**Computed mean nearest-neighbour distance and bulk modulus for a set of crystals that contain antimony**

Using VASP with RPBE+D3, we calculated the mean nearest-neighbour distance and bulk modulus of 6 crystals that contain antimony. The table summarizes the values.

| crystal | structure | mean nearest-neighbour distance (Å) | bulk modulus (GPa) |
|---|---|---|---|
| AlSb | wurtzite | 2.682 | 52.7 |
| GaSb | zinc blende | 2.679 | 47.6 |
| BiSbTe2Se | R3m | 3.001 | 29.1 |
| InSb | zinc blende | 2.861 | 38.1 |
| InB3Sb4 | P-43m | 2.413 | 75.0 |
| Al2SbAs | P-4m2 | 2.546 | 60.4 |

In most cases, a larger mean nearest-neighbour distance goes together with a lower bulk modulus. Compare AlSb and GaSb: the mean nearest-neighbour distance is larger for AlSb (2.682 Å as opposed to 2.679 Å), yet the bulk modulus of AlSb is higher, at 52.7 GPa against 47.6 GPa. At the upper end of the bulk modulus values is InB3Sb4, with 75.0 GPa. At the lower end is BiSbTe2Se, with 29.1 GPa.